Computed formation energy and degree of spin polarisation near the Fermi level, crystals of two elements

Below are formation energy and degree of spin polarisation near the Fermi level of 18 crystals of two elements. All values come from PBEsol calculations run in SIESTA.

| crystal | structure | formation energy (eV/atom) | degree of spin polarisation (%) |
|---|---|---|---|
| Fe2Ni | antifluorite | 0.62 | 71 |
| CoAg | CsCl type | 0.58 | 72 |
| Co2Pd | I4/mcm | 0.51 | 78 |
| CoAg | WC type | 0.49 | 74 |
| InCo2 | C2/m | 0.25 | 58 |
| MnAs | P6_3/mmc | 0.16 | 22 |
| MnCu3 | Cmmm | 0.15 | 32 |
| CoPd | WC type | 0.11 | 74 |
| NiPd | CsCl type | 0.09 | 59 |
| Fe2Co3 | C2/m | 0.05 | 51 |
| FeCo2 | C2/m | 0.03 | 55 |
| MnCo | CsCl type | 0.01 | 82 |
| Fe7Ni | Cmmm | 0.01 | 18 |
| FeNi | WC type | 0.01 | 48 |
| FeNi | Pmmn | -0.01 | 55 |
| Fe2Ni | I4/mmm | -0.01 | 24 |
| FePt | CsCl type | -0.04 | 82 |
| FeB | Pnma | -0.47 | 74 |

No clear link between the degree of spin polarisation near the Fermi level and the formation energy is visible here. Of the entries, 8 contain cobalt. Their degree of spin polarisation near the Fermi level averages 68 %, that of the others 48 %.